Below are band gaps for 8 crystals of space group R-3, as obtained from calculations with PBE0@PBE in GPAW. Relaxation of the structures had been done separately with PBEsol. The mean atomic mass follows directly from the composition and is not a calculation result.

| crystal | band gap (eV) | mean atomic mass (u) |
|---|---|---|
| Li8GeO6 | 6.7 | 15 |
| LiNbF6 | 8.9 | 27 |
| ZnSiO3 | 6.6 | 28 |
| MgSiS3 | 3.2 | 30 |
| SiGe3O8 | 4.0 | 31 |
| RbBrF6 | 6.1 | 35 |
| Ca3WO6 | 5.9 | 40 |
| IClO | 2.8 | 59 |

The data show a tendency for mean atomic mass to decrease as band gap increases: entries with a larger band gap mostly have a lower mean atomic mass. Compared with MgSiS3, RbBrF6 has a larger band gap (6.1 eV against 3.2 eV) but a higher mean atomic mass (35 u against 30 u), contrary to the tendency.